Crystals that contain indium: density of states near the Fermi level and net spin moment per atom

The table lists the density of states near the Fermi level and net spin moment per atom of 7 crystals that contain indium, calculated with LDA (VWN) in FLEUR MaX-R8.1. Relaxation of the crystal structures was done first, with PBE.

```
crystal,DOS within 0.2 eV of the Fermi level (states/eV per atom),net moment per atom (μB)
In2CoNi (P4/mmm),0.69,0.17
In3Co2Ni (P-3m1),0.68,0.25
InCoAu2Sn (P3m1),1.28,0.28
TmLuIn2 (Heusler),3.10,0.29
MnInNi2 (Heusler),0.70,1.04
TbInAu2 (Heusler),2.66,1.47
SmLuIn2 (Heusler),2.95,1.50
```

Crystals with a higher density of states near the Fermi level tend to have a larger net spin moment per atom, though not in every case. One exception is TmLuIn2. It has a higher density of states near the Fermi level than TbInAu2, 3.10 states/eV per atom against 2.66 states/eV per atom, but a smaller net spin moment per atom, 0.29 μB against 1.47 μB.